# Net spin moment per atom and Fermi velocity of crystals of space group P4/mmm: calculated values

Using VASP 6.6.1 with LDA, I calculated the net spin moment per atom and Fermi velocity of 9 crystals of space group P4/mmm, and these are the values.

| crystal | net moment per atom (μB) | mean Fermi velocity (×10⁵ m/s) |
|---|---|---|
| Co2SiGe | 0.177 | 2.829 |
| FeCo2Cu | 1.375 | 2.923 |
| Co2AuSn | 0.282 | 1.943 |
| ZrVN2 | 0.000 | 4.599 |
| ZrVGe2 | 0.000 | 2.607 |
| MnRh | 0.453 | 4.407 |
| MnFe3 | 1.676 | 2.330 |
| TiCrCN | 0.350 | 2.994 |
| FeCo2Pd | 1.503 | 2.902 |

The mean net spin moment per atom is 1.518 μB for the 3 crystals that contain iron and 0.210 μB for the remaining ones. Knowing the Fermi velocity of a crystal here says little about its net spin moment per atom.